## Calculated static permittivity, birefringence, electronic permittivity and volume per atom of crystals that contain calcium

We calculated the static permittivity, birefringence, electronic permittivity and volume per atom of 6 crystals that contain calcium with r2SCAN as implemented in the unnamed code, and the values are collected in the table.

| crystal | structure | static relative permittivity | birefringence, extraordinary less ordinary index | electronic relative permittivity | volume per atom (Å³) |
|---|---|---|---|---|---|
| CaTiF6 | Fm-3m | 5.88 | 0.00 | 2.050 | 17.49 |
| CaZnC2O6 | R-3 | 9.30 | -0.20 | 2.905 | 10.70 |
| Ca2MgO3 | P-3m1 | 13.70 | 0.00 | 3.453 | 12.25 |
| CaO | rock salt | 14.05 | 0.00 | 3.521 | 13.78 |
| CaSe | zinc blende | 6.00 | 0.00 | 3.642 | 35.27 |
| Ca3LiMgB3N6 | R-3m | 15.22 | -0.03 | 4.161 | 11.98 |

When the crystals were compared pairwise, the one with the higher birefringence usually also had the larger volume per atom.